Mean nearest-neighbour distance and maximum zone-centre phonon frequency without LO shift of crystals that contain titanium from calculation

The table below gives the mean nearest-neighbour distance and maximum zone-centre phonon frequency without LO shift for 9 crystals that contain titanium. All values were obtained from SevenNet-l3i5 calculations carried out in SevenNet 0.13.0.

<table>
<tr><th>crystal</th><th>structure</th><th>mean nearest-neighbour distance (Å)</th><th>max. phonon at Γ, no LO shift (cm⁻¹)</th></tr>
<tr><td>TiTa</td><td>Cmmm</td><td>2.83</td><td>178.4</td></tr>
<tr><td>HfTiO2</td><td>P-6</td><td>2.11</td><td>590.0</td></tr>
<tr><td>TiNi</td><td>CsCl type</td><td>2.60</td><td>190.1</td></tr>
<tr><td>BaTiGaIr</td><td>F-43m</td><td>2.91</td><td>214.2</td></tr>
<tr><td>TiWO4</td><td>Pc</td><td>1.97</td><td>684.5</td></tr>
<tr><td>TiWO5</td><td>I4mm</td><td>1.88</td><td>958.4</td></tr>
<tr><td>Hf3Ti5N8</td><td>P4mm</td><td>2.12</td><td>567.2</td></tr>
<tr><td>ZrTi2MoO8</td><td>C222</td><td>2.00</td><td>740.8</td></tr>
<tr><td>ZrTiMo2N4</td><td>P4mm</td><td>2.11</td><td>671.3</td></tr>
</table>

With a mean nearest-neighbour distance of 2.91 Å, BaTiGaIr stands at the upper end of the range, while TiWO5, at 1.88 Å, marks the lower end. In general, the maximum zone-centre phonon frequency without LO shift decreases as the mean nearest-neighbour distance increases, so that a larger mean nearest-neighbour distance mostly goes with a lower maximum zone-centre phonon frequency without LO shift. Comparing BaTiGaIr and TiTa shows a deviation from this behaviour, since BaTiGaIr combines a larger mean nearest-neighbour distance (2.91 Å against 2.83 Å) with a maximum zone-centre phonon frequency without LO shift that is higher (214.2 cm⁻¹ against 178.4 cm⁻¹).